Sheets that contain aluminium: mean nearest-neighbour distance and in-plane Young's modulus

We report calculated mean nearest-neighbour distance and in-plane Young's modulus for 9 sheets that contain aluminium. Calculations used r2SCAN in the unnamed plane-wave code.

```
crystal,mean nearest-neighbour distance (Å),in-plane Young's modulus (N/m)
AlClO,2.0076,169
AlGa5Se3S3,2.3873,82
Al2SeS,2.3822,82
Al4Ga2Se3S3,2.3715,81
AlGaSeS,2.3726,81
Al6TeSe3S2,2.4165,77
Al2TeSe,2.5540,68
AlGaTe2,2.5796,63
Al3Ga2InTe6,2.6081,59
```

The largest mean nearest-neighbour distance is found for Al3Ga2InTe6, the smallest mean nearest-neighbour distance for AlClO. In most cases the in-plane Young's modulus is lower where the mean nearest-neighbour distance is larger. AlGa5Se3S3 deviates from this trend: its mean nearest-neighbour distance (2.3873 Å) exceeds that of Al4Ga2Se3S3 (2.3715 Å), yet its in-plane Young's modulus (82 N/m) is higher than that of Al4Ga2Se3S3 (81 N/m).